The following formation energy, density and volume per atom of 15 crystals of space group P-3m1 come from calculations I ran in GPAW with PBE. I did not calculate the mean atomic mass. It follows from the chemical formula.

```
crystal,formation energy (eV/atom),mean atomic mass (u),density (g/cm³),volume per atom (Å³)
Hf2TaC2N,-1.1700,96.0,13.43,11.9
TiMo3N4,-0.6857,49.0,8.15,10.0
TiNbN2,-1.2040,42.2,6.74,10.4
LiCu3Sn2,0.0242,72.5,6.46,18.6
CdGe2Te3,-0.1447,106.7,6.45,27.5
BaCd2Sb2,-0.5535,121.1,6.05,33.2
LaTiO3,-2.8318,47.0,5.81,13.4
LuYAl2O6,-3.2026,41.4,5.81,11.8
Ba3CaNb2O9,-2.9549,52.1,5.74,15.1
BaAg2S2,-0.8805,83.4,5.65,24.5
Nb2InAsS4,-0.8046,63.0,5.14,20.3
NaLiIn2Te2,-0.3575,85.8,4.72,30.2
CaMg2Sb2,-0.7225,66.4,3.84,28.7
Rb2PdC2,-0.0218,60.3,3.67,27.3
Al2InF9,-3.1368,28.3,3.35,14.1
```

BaCd2Sb2 has the largest volume per atom in the table, at 33.2 Å³, and TiMo3N4 the smallest, at 10.0 Å³. As a rule, a larger volume per atom goes with a higher mean atomic mass in this table, with some exceptions. Rb2PdC2 goes against this. Its volume per atom is larger than that of Hf2TaC2N (27.3 Å³ against 11.9 Å³), yet its mean atomic mass is lower (60.3 u against 96.0 u). I see the same kind of exception when comparing Al2InF9 with TiMo3N4. The volume per atom of Al2InF9 is larger, 14.1 Å³ against 10.0 Å³, yet the mean atomic mass of Al2InF9 is lower, 28.3 u against 49.0 u for TiMo3N4. Hf2TaC2N and LuYAl2O6 have nearly the same volume per atom (11.9 Å³ and 11.8 Å³) but clearly different mean atomic mass (96.0 u and 41.4 u). I find a mean volume per atom of 10.8 Å³ for the 3 crystals that contain nitrogen and of 22.1 Å³ for the remainder.